Below are the ionisation energy, electron affinity and minimum direct gap for 9 films with (100) faces. All values are my own calculations, done with PBEsol+D3 in GPAW. Structure relaxation was done earlier, with PBEsol.

```
crystal         crystal structure    film  ionisation energy (eV)  electron affinity (eV)  minimum direct gap (eV)
AlGaS3(100)                  C2/m  22.7 Å                    6.10                    5.40                     0.71
Ga3AsP2(100)                 Imm2   5.8 Å                    5.25                    4.96                     0.75
In2SeS(100)                Pmn2_1   8.1 Å                    5.29                    4.41                     1.15
ZnGeN2(100)                Pna2_1   8.2 Å                    5.65                    4.45                     1.27
SnO2(100)                P4_2/mnm  11.9 Å                    7.87                    6.56                     1.30
AlGaInN3(100)                P2_1   9.8 Å                    5.49                    4.11                     1.38
AlGaInAs3(100)               Imm2   4.1 Å                    5.20                    3.76                     1.44
Ga2O3(100)                   C2/m  17.9 Å                    7.08                    4.86                     2.22
SiGeO4(100)               P-42_1m   6.5 Å                    8.50                    5.46                     3.04
```

The ionisation energy ranges from 5.20 eV for AlGaInAs3(100) to 8.50 eV for SiGeO4(100). On the whole, the electron affinity is larger where the ionisation energy is higher.

I note ZnGeN2(100) against Ga3AsP2(100) as an exception: the ionisation energy is 5.65 eV vs. 5.25 eV, so the ionisation energy of ZnGeN2(100) is higher, while its electron affinity, 4.45 eV, is smaller than the 4.96 eV I get for Ga3AsP2(100). I split the table: the 3 crystals that contain oxygen average 7.82 eV in ionisation energy, the remaining ones 5.50 eV.